### Crystals that contain tin, calculated band gap and volume per atom

In the table below, 10 crystals that contain tin are listed together with their band gap and volume per atom, which were calculated with r2SCAN+D3(BJ) using GPAW. The mean atomic mass is included for reference. It is obtained from the formula, not from the calculations.

| crystal | structure | band gap (eV) | volume per atom (Å³) | mean atomic mass (u) |
|---|---|---|---|---|
| Al2CdSnO6 | P-3m1 | 0.00 | 11.546 | 38.11 |
| CdCu2SnO4 | I4mm | 0.00 | 12.402 | 52.78 |
| ZrSnS4 | P2/m | 0.26 | 22.909 | 56.36 |
| ZrSn3S8 | P-3m1 | 0.92 | 22.920 | 58.65 |
| Ge2Sn2TeSe4S3 | P3m1 | 0.00 | 23.783 | 76.86 |
| SnCl4 | P2/c | 2.93 | 26.396 | 52.10 |
| HfSnCl8 | P-1 | 3.00 | 26.698 | 58.08 |
| HfSnCl8 | P2 | 2.94 | 26.765 | 58.08 |
| SnS2 | Ibam | 2.47 | 28.850 | 60.94 |
| HfSnTe3S | Pm | 0.00 | 30.504 | 118.68 |

As a rule, the crystals with the higher mean atomic mass are also those with the larger volume per atom. Ge2Sn2TeSe4S3 and HfSnCl8 (P2) run against this tendency. Although Ge2Sn2TeSe4S3 has the higher mean atomic mass (76.86 u, compared with 58.08 u for HfSnCl8 (P2)), its volume per atom of 23.783 Å³ is smaller than the 26.765 Å³ of HfSnCl8 (P2). Taken together, the 3 crystals that contain hafnium give a mean volume per atom of 27.989 Å³, the remaining ones a mean of 21.258 Å³.